This memo covers 16 phosphorus-doped crystals that contain oxygen. For each one the table gives the gap between filled and empty levels and maximum atomic spin moment, calculated with PBEsol in VASP 6.6.1.

| crystal | crystal structure | defect | gap between filled and empty levels (eV) | max. spin moment of an atom (μB) |
|---|---|---|---|---|
| LiCrO2 | R-3m | P-doped, cell of 28 atoms | 0.000 | 2.791 |
| K2NiO2 | I4/mmm | P-doped, −1% biaxial strain in the (001) plane, cell of 25 atoms | 0.000 | 1.204 |
| Hf2TiVO8 | Pm | P-doped, cell of 24 atoms | 0.169 | 0.843 |
| Si3GeO8 | Cmmm | P-doped, cell of 24 atoms | 0.698 | 0.397 |
| TiSiGeSnO8 | Imm2 | P-doped, cell of 36 atoms | 0.572 | 0.366 |
| AlGaO3 | Cc | P-doped, cell of 40 atoms | 0.989 | 0.353 |
| ZnCdSiO4 | I2_12_12_1 | P-doped, cell of 28 atoms | 0.673 | 0.328 |
| ScZnGaO4 | R3m | P-doped, cell of 28 atoms | 0.000 | 0.317 |
| ThHfSi2O8 | I-4m2 | P-doped, cell of 36 atoms | 0.641 | 0.305 |
| Ba2ZrSnO6 | P4/mmm | P-doped, cell of 40 atoms | 0.000 | 0.302 |
| ZrO2 | P2_1/c | P-doped, cell of 24 atoms | 0.566 | 0.302 |
| RbYSO | Pmm2 | P-doped, cell of 32 atoms | 0.552 | 0.296 |
| ZnGeO3 | R3c | P-doped, cell of 40 atoms | 0.435 | 0.292 |
| Li3NbO4 | I-43m | P-doped, cell of 32 atoms | 0.108 | 0.278 |
| ZnO | P4_2/mnm | P-doped, +3% biaxial strain in the (001) plane, cell of 32 atoms | 0.000 | 0.222 |
| ZnHgO2 | P3m1 | P-doped, cell of 36 atoms | 0.000 | 0.177 |

The 4 crystals that contain silicon have a mean gap between filled and empty levels of 0.646 eV. For the others the mean is 0.235 eV. I see no clear relation between gap between filled and empty levels and maximum atomic spin moment in this table.